**Computed Fermi velocity and elastic constant C13 for a set of crystals of space group I4/mmm**

Using Quantum ESPRESSO 7.5 with PBEsol, I calculated the Fermi velocity and elastic constant C13 of 11 crystals of space group I4/mmm, and these are the values.

\begin{tabular}{lrr}
\hline
crystal & mean Fermi velocity (×10⁵ m/s) & C13 (GPa) \\
\hline
NbPd3 & 4.59 & 177.96 \\
TaNi2 & 4.21 & 158.96 \\
TlPd3 & 6.52 & 157.49 \\
ZrAu2 & 2.47 & 129.45 \\
TaAs2 & 9.03 & 93.28 \\
Al3Mo & 3.11 & 84.28 \\
ScZn2 & 4.43 & 72.98 \\
YAg2 & 5.73 & 69.07 \\
TaAl3 & 3.52 & 58.98 \\
In & 15.18 & 43.77 \\
RbO2 & 1.09 & 4.64 \\
\hline
\end{tabular}

The Fermi velocity ranges from 1.09 ×10⁵ m/s for RbO2 to 15.18 ×10⁵ m/s for In. I find no clear link between the elastic constant C13 and the Fermi velocity in this set.